**Calculated density of states near the Fermi level and Fermi velocity of crystals that contain tantalum**

This table presents the density of states near the Fermi level and Fermi velocity of 15 crystals that contain tantalum. The values were computed with PBE using Elk. Such calculations leave open whether every crystal listed can be made. Some exist only on paper.

| crystal | DOS within 0.2 eV of the Fermi level (states/eV per atom) | mean Fermi velocity (×10⁵ m/s) |
|---|---|---|
| TaCu (P4/mmm) | 0.856 | 5.07 |
| TaRu (CsCl type) | 1.556 | 3.34 |
| TaP (WC type) | 0.151 | 4.10 |
| TaRu3 (Cu3Au type) | 1.155 | 4.57 |
| TaWC2 (P3m1) | 0.591 | 3.71 |
| TaNi2 (I4/mmm) | 0.444 | 4.13 |
| TaNbMo2 (P2/m) | 0.685 | 5.88 |
| TiTaN2 (R-3m) | 0.433 | 7.91 |
| TiTaCuRu (F-43m) | 0.801 | 2.63 |
| TaNbAsP (Imm2) | 0.152 | 3.31 |
| ZrTaCN (R3m) | 0.312 | 7.30 |
| Ta2OsW (Heusler) | 0.268 | 4.64 |
| TaB2 (P6/mmm) | 0.338 | 8.60 |
| TaNbC2 (R-3m) | 0.342 | 7.40 |
| TaMo (Cmmm) | 0.725 | 6.46 |

The density of states near the Fermi level and the Fermi velocity show no evident connection across these crystals. For the 3 crystals that contain ruthenium, the Fermi velocity averages 3.51 ×10⁵ m/s. The other crystals have a mean value of 5.71 ×10⁵ m/s. Of all the entries, TaB2 shows the highest Fermi velocity (8.60 ×10⁵ m/s) and TiTaCuRu the lowest (2.63 ×10⁵ m/s).